Crystals that contain cadmium: band gap and density

Below are band gap and density for 14 crystals that contain cadmium. The values come from LDA calculations run in CP2K 2026.2.

```
crystal       structure  band gap (eV)  density (g/cm³)
CdCl2              Pnnm          2.477            4.323
Y6AlGaCd2S14         P3          1.980            4.553
Y3GaCdS7           P6_3          1.937            4.696
MgCdTe2              Cm          1.408            4.883
Cd3Br4Cl2           P-1          2.559            5.106
Cd4Se3S           P-43m          0.467            5.583
YCd2Si2           P-3m1          0.000            5.823
Cd5Te4S            Imm2          0.440            5.825
Cd4Te3Se             Pm          0.372            5.914
Cd2Si2Sb3I3          Cm          0.000            6.099
Zn2CdO3              Cm          0.156            6.304
AlCd2AgO4         I-42m          0.000            6.360
GaCdBiTe            R3m          0.000            6.730
Cd2Hg2Te2SeS       Pmm2          0.000            6.912
```

Cd2Hg2Te2SeS has the highest density in the table, 6.912 g/cm³. CdCl2 has the lowest, 4.323 g/cm³. Band gap and density tend to move in opposite directions. A larger band gap usually comes with a lower density.

The tendency does not always hold. For Zn2CdO3, the band gap is larger than for YCd2Si2 (0.156 eV against 0.000 eV), and still its density is higher (6.304 g/cm³ against 5.823 g/cm³). Split the table into the 3 crystals that contain yttrium and the rest. The mean density is 5.024 g/cm³ in the first group and 5.822 g/cm³ in the second.